Calculated lattice parameter a, formation energy and density of crystals of space group P-62m that contain nitrogen

For 12 crystals of space group P-62m that contain nitrogen, the lattice parameter a, formation energy and density were calculated with PBEsol using VASP, and the results are collected below. The mean atomic mass was obtained from the formula of each crystal, not calculated.

| crystal | a (Å) | formation energy (eV/atom) | density (g/cm³) | mean atomic mass (u) |
|---|---|---|---|---|
| Sb3Te3N | 7.6525 | 0.152 | 6.3 | 108.9 |
| W6P5N | 5.4802 | -0.336 | 12.9 | 106.0 |
| MoN | 5.1010 | -0.405 | 8.6 | 55.0 |
| TaNb5C3N3 | 5.2247 | -0.968 | 9.4 | 60.3 |
| VN | 4.8609 | -1.223 | 6.0 | 32.5 |
| Sc3Te3N | 7.0797 | -1.230 | 5.3 | 76.0 |
| NbV2N3 | 4.9846 | -1.253 | 6.6 | 39.5 |
| Ta2VN3 | 5.0841 | -1.321 | 11.8 | 75.8 |
| TaNb5N6 | 5.1189 | -1.351 | 9.7 | 60.8 |
| TaN | 5.1840 | -1.364 | 14.4 | 97.5 |
| NbN | 5.1904 | -1.371 | 7.9 | 53.5 |
| Y3Te3N | 7.4025 | -1.433 | 5.8 | 94.8 |

The values of mean atomic mass scatter without a clear dependence on formation energy. Down the group, the formation energy does not change in one direction: VN -1.223 eV/atom, NbN -1.371 eV/atom, TaN -1.364 eV/atom. Of all entries, Sb3Te3N has the highest formation energy, at 0.152 eV/atom, and Y3Te3N the lowest formation energy, at -1.433 eV/atom.